The following table collects the maximum atomic spin moment and change in volume per atom for 20 point defects in crystals that contain fluorine. Every entry comes from a calculation with PBEsol in VASP 6.6.1.

```
crystal,crystal structure,defect,max. spin moment of an atom (μB),change in volume (%)
BaSr3F8,Pm-3m,"Cs-doped, cell of 24 atoms",0.078,5.076
KBiF6,P4_2/mcm,"Sn-doped, cell of 32 atoms",0.149,-0.662
Cs2PtF6,P-3m1,16.7% Sr,0.205,-1.876
KLaF4,Pmn2_1,"Ca-doped, cell of 24 atoms",0.212,-2.672
BaSrLi2F6,P4/mmm,25% Cd,0.244,26.503
PbF2,R-3m,"O-doped, −3% biaxial strain in the (111) plane, cell of 24 atoms",0.382,-0.709
BaBrF,P4/nmm,25% Te,0.399,3.562
BaIF,P4/nmm,25% O,0.405,0.232
Tl2SiF6,Fm-3m,"Zn-doped, cell of 36 atoms",0.407,0.990
CaPbF4,P2_1/m,12.5% O,0.424,-2.604
SnF2,P4_12_12,12.5% In,0.430,-1.540
SrCdF4,R-3m,"O-doped, cell of 24 atoms",0.666,0.629
CaF2,I4/mmm,"12.5% O, −2% biaxial strain in the (001) plane",0.672,1.575
LiF,I4/mmm,"25% O, −1.6% biaxial strain in the (001) plane",0.679,2.143
AlF3,R-3c,"Ni-doped, cell of 32 atoms",0.804,-1.677
KNiF3,cubic perovskite,"Au-doped, cell of 30 atoms",1.494,4.804
Rb2KVF6,Fm-3m,8.33% O,1.837,-0.537
CrF3,R-3c,12.5% Zn,2.791,0.698
ZrMnF6,Fm-3m,"In-doped, cell of 32 atoms",4.520,-2.407
EuF2,fluorite,"S-doped, cell of 24 atoms",6.596,4.324
```

The maximum atomic spin moment ranges from 0.078 μB for Cs-doped BaSr3F8 up to 6.596 μB for S-doped EuF2. The maximum atomic spin moment and the change in volume per atom do not seem to follow each other here in any clear way.